The band gap and formation energy of 9 crystals that contain magnesium were obtained from PBEsol calculations run in Quantum ESPRESSO, and the results are tabulated here. The column of mean atomic mass was derived from the formulas alone.

| crystal | band gap (eV) | mean atomic mass (u) | formation energy (eV/atom) |
|---|---|---|---|
| MgAg (CsCl type) | 0.000 | 66 | −0.25 |
| SrMgO2 (Pnma) | 3.060 | 36 | −2.73 |
| Mg2ZrHfO6 (I4/m) | 2.060 | 41 | −2.88 |
| MgZn3CdTe5 (R3m) | 0.943 | 97 | −0.45 |
| Mg2SiSnN4 (P2_1) | 2.277 | 31 | −0.86 |
| BaMg2Tl (Heusler) | 0.000 | 98 | −0.15 |
| Mg7Pd3 (Im-3m) | 0.000 | 49 | −0.40 |
| CaMgO2 (Pmmn) | 4.310 | 24 | −2.85 |
| MgZnO2 (Pmmn) | 2.365 | 30 | −2.08 |

In most cases, a higher mean atomic mass went with a smaller band gap. The tendency did not hold for MgZn3CdTe5 and Mg7Pd3. MgZn3CdTe5 had a mean atomic mass of 97 u and a band gap of 0.943 eV, while Mg7Pd3 had 49 u and 0.000 eV, so the higher mean atomic mass came with the larger band gap. Of the crystals in the table, 4 contain oxygen. Their band gap averaged 2.949 eV, whereas the others averaged 0.644 eV.